Listed here are 17 films with (0001) faces with their ionisation energy, minimum direct gap and electron affinity. All values were calculated with PBEsol in SIESTA.

| crystal | crystal structure | film | ionisation energy (eV) | minimum direct gap (eV) | electron affinity (eV) |
|---|---|---|---|---|---|
| La2O3(0001) | P-3m1 | 12.1 Å | 5.462 | 4.06 | 1.46 |
| Li2AgP(0001) | P6_3/mmc | 3.8 Å | 1.685 | 0.18 | 1.51 |
| LaCl3(0001) | P6_3/m | 8.8 Å | 6.828 | 3.86 | 2.99 |
| Lu2O3(0001) | P-3m1 | 5.6 Å | 6.389 | 3.58 | 3.09 |
| Si4H(0001) | – | 13 Å, H-capped, H at the surface | 4.472 | 1.27 | 3.83 |
| Si3N4(0001) | P6_3/m | 5.9 Å | 6.180 | 2.19 | 3.99 |
| Ge(0001) | P6_3/mmc | 13.3 Å, H-capped | 4.254 | 0.21 | 4.04 |
| Ga2O3(0001) | R-3c | 13.5 Å | 6.923 | 2.82 | 4.15 |
| Si4Br(0001) | – | 13 Å, H-capped, Br at the surface | 4.758 | 1.10 | 4.26 |
| Ge15Sb2N18(0001) | – | 8 Å, Sb at the surface | 5.016 | 0.72 | 4.29 |
| In2O3(0001) | R-3c | 4.9 Å | 5.794 | 1.31 | 4.48 |
| GaInO3(0001) | R-3 | 9.4 Å | 6.430 | 1.95 | 4.50 |
| SiO2(0001) | P3_221 | 12.7 Å | 8.446 | 3.91 | 4.59 |
| Ge15As2N18(0001) | – | 8 Å, As at the surface | 5.449 | 0.97 | 4.60 |
| Ge15P2N18(0001) | – | 8 Å, P at the surface | 5.638 | 0.98 | 4.73 |
| Ge3N4(0001) | P6_3/m | 7.7 Å | 5.783 | 0.81 | 4.98 |
| GeO2(0001) | P3_121 | 5.7 Å | 7.977 | 1.88 | 6.15 |

In general, a larger minimum direct gap goes with a higher ionisation energy in this table, though not in every case. This does not hold for La2O3(0001) and GeO2(0001). The minimum direct gap of La2O3(0001) is larger (4.06 eV against 1.88 eV), while its ionisation energy is lower (5.462 eV against 7.977 eV). An exception of the same kind is Si4H(0001) compared with Ge3N4(0001). Here Si4H(0001) has the larger minimum direct gap (1.27 eV against 0.81 eV for Ge3N4(0001)), and its ionisation energy is nevertheless lower (4.472 eV against 5.783 eV).